Table of volume per atom, maximum zone-centre phonon frequency without LO shift and elastic constant C44 for a set of crystals that contain germanium

This report covers 10 crystals that contain germanium. Their volume per atom, maximum zone-centre phonon frequency without LO shift and elastic constant C44 were obtained from MACE-MPA-0 calculations carried out in MACE and are given in the following table.

```
crystal	structure	volume per atom (Å³)	max. phonon at Γ, no LO shift (cm⁻¹)	C44 (GPa)
LaGeAs	I-4m2	24.3	162	0.1
Ru2Ge3	I4/mmm	14.6	219	13.8
Pd2Si3Ge	Pn-3m	17.1	245	0.0
Pd8SiGe3	P-6m2	15.2	253	24.3
Ir4SiGe3	I4mm	15.2	293	39.8
Ti3Ni3Si2Ge	P-6	13.4	380	119.6
Hf3Ge3N8	P-6	14.8	680	23.0
MgGeN2	I-42d	12.2	699	134.5
ZrHfGeSnO8	I-4	11.3	708	21.1
Si7GeC8	P3m1	10.8	867	125.9
```

Among all entries, the elastic constant C44 is highest for MgGeN2, with 134.5 GPa, and lowest for Pd2Si3Ge, with 0.0 GPa. The table shows a tendency for maximum zone-centre phonon frequency without LO shift and elastic constant C44 to increase together, though not without exceptions. This does not hold for ZrHfGeSnO8 and Ir4SiGe3. The maximum zone-centre phonon frequency without LO shift is 708 cm⁻¹ for ZrHfGeSnO8 and 293 cm⁻¹ for Ir4SiGe3, while the elastic constant C44 is 21.1 GPa and 39.8 GPa, so the elastic constant C44 of ZrHfGeSnO8 is lower.